The values in this table are gap between filled and empty levels and maximum atomic spin moment for 12 point defects in crystals that contain magnesium, calculated in the unnamed code at the r2SCAN+rVV10 level. Before these calculations, the structures had been relaxed with a different method, r2SCAN.

```
crystal,crystal structure,defect,gap between filled and empty levels (eV),max. spin moment of an atom (μB)
MgCu2SiSe4,Pmn2_1,"Sb-doped, cell of 32 atoms",0.00,0.16
MgCdSiSnO6,R3,"Mg vacancy, cell of 69 atoms",0.00,0.12
MgGaInO4,R3m,"Cd-doped, cell of 28 atoms",0.00,0.17
Mg2Cd3Se4S,Imm2,"Cd vacancy (next to 1 S and 3 Se), cell of 29 atoms",0.00,0.34
Mg2ZnHgO4,Amm2,"Zn vacancy, cell of 31 atoms",0.15,0.34
Mg2InSbN4,Pmn2_1,"Na-doped, cell of 64 atoms",0.24,0.58
MgV2O6,Amm2,"P-doped, cell of 36 atoms",0.41,0.34
Mg2ZnCd2S5,Imm2,"As-doped, cell of 30 atoms",0.45,0.37
MgZnO2,C2/m,"Au-doped, cell of 24 atoms",0.51,0.47
MgZn3Te4,Pmm2,"Sb-doped, cell of 32 atoms",0.55,0.28
MgZn4O5,I4/mmm,"Cu-doped, cell of 50 atoms",0.69,0.66
MgSe,wurtzite,"P-doped, cell of 48 atoms",0.83,0.46
```

The 5 crystals that contain zinc have a mean gap between filled and empty levels of 0.47 eV, while the rest average 0.21 eV. On the whole, the maximum atomic spin moment rises along with the gap between filled and empty levels: where the gap between filled and empty levels is larger, the maximum atomic spin moment is usually larger too. Sb-doped MgZn3Te4 goes against this. Its gap between filled and empty levels is larger than that of Na-doped Mg2InSbN4 (0.55 eV against 0.24 eV), yet its maximum atomic spin moment is smaller (0.28 μB against 0.58 μB).